# Crystals of space group Cm compared by bulk modulus, formation energy and transverse speed of sound

This table gathers the bulk modulus, formation energy and transverse speed of sound of 12 crystals of space group Cm, all computed at the MACE-MPA-0 level with MACE.

<table>
<tr><th>crystal</th><th>bulk modulus (GPa)</th><th>formation energy (eV/atom)</th><th>transverse speed of sound (km/s)</th></tr>
<tr><td>Ca5MgSe6</td><td>31</td><td>-1.6795</td><td>1.44</td></tr>
<tr><td>Ta5NbAs2P4</td><td>207</td><td>-0.7628</td><td>3.38</td></tr>
<tr><td>Mg2GeSnO6</td><td>115</td><td>-2.1266</td><td>3.33</td></tr>
<tr><td>ZrTa3Nb2N3</td><td>261</td><td>-0.9547</td><td>2.90</td></tr>
<tr><td>W4MoC5</td><td>465</td><td>-0.1139</td><td>4.01</td></tr>
<tr><td>MgSnS3</td><td>49</td><td>-0.6740</td><td>2.44</td></tr>
<tr><td>Ta5VN3</td><td>294</td><td>-0.8812</td><td>2.79</td></tr>
<tr><td>Zr2Hf3TiN6</td><td>267</td><td>-1.7784</td><td>3.63</td></tr>
<tr><td>Zr3Ti3WN7</td><td>241</td><td>-1.4833</td><td>3.61</td></tr>
<tr><td>GaIn5As3N3</td><td>74</td><td>0.0035</td><td>1.98</td></tr>
<tr><td>Tl3AsSe2S</td><td>10</td><td>-0.3235</td><td>0.71</td></tr>
<tr><td>Si4GeSn2PbO16</td><td>193</td><td>-2.0434</td><td>4.29</td></tr>
</table>

Broadly speaking, transverse speed of sound and bulk modulus increase together in this table. One departure from the rule concerns Si4GeSn2PbO16 and Ta5VN3. Although Si4GeSn2PbO16 has the higher transverse speed of sound (4.29 km/s, compared with 2.79 km/s), its bulk modulus of 193 GPa is lower than the 294 GPa of Ta5VN3. The bulk modulus ranges from 10 GPa for Tl3AsSe2S to 465 GPa for W4MoC5. For the 3 members of the table that contain magnesium, the mean bulk modulus comes to 65 GPa. The other crystals reach a mean of 224 GPa.